The table lists the mean nearest-neighbour distance, formation energy and density of states near the Fermi level of 13 crystals that contain cobalt, calculated with PBEsol in Quantum ESPRESSO.

```
crystal             mean nearest-neighbour distance (Å)  formation energy (eV/atom)  DOS within 0.2 eV of the Fermi level (states/eV per atom)
CoPt (P4/mmm)                                     2.622                      -0.078                                                      1.100
HfCoW (Fmmm)                                      2.543                      -0.158                                                      0.791
CoCu2Pt (Pmmm)                                    2.511                       0.061                                                      1.084
FeCoAu (Pmm2)                                     2.501                       0.150                                                      0.932
Al3CoCu (I4mm)                                    2.490                      -0.286                                                      0.388
Fe2CoPd (Pmmm)                                    2.445                       0.030                                                      1.014
MnFe2Co (P4/mmm)                                  2.412                       0.058                                                      1.543
Al6CoNi3 (P3m1)                                   2.410                      -0.566                                                      0.380
HfV2Co2 (I4/mmm)                                  2.395                       0.064                                                      0.813
Fe2CoNi (P3m1)                                    2.364                       0.089                                                      1.760
La2ZrCoO6 (P4/mmm)                                2.083                      -2.853                                                      0.177
MgCo3O4 (C2/m)                                    2.036                      -1.128                                                      0.717
GaCo3N (Pm-3m)                                    1.999                      -0.227                                                      0.668
```

The highest density of states near the Fermi level is found for Fe2CoNi, the lowest density of states near the Fermi level for La2ZrCoO6. The data show a general trend of formation energy rising with density of states near the Fermi level.

CoPt deviates from this trend: its density of states near the Fermi level (1.100 states/eV per atom) exceeds that of HfV2Co2 (0.813 states/eV per atom), yet its formation energy (-0.078 eV/atom) is lower than that of HfV2Co2 (0.064 eV/atom). Crystals that contain iron (4 in total) show a mean density of states near the Fermi level of 1.312 states/eV per atom, compared with 0.680 states/eV per atom for the others.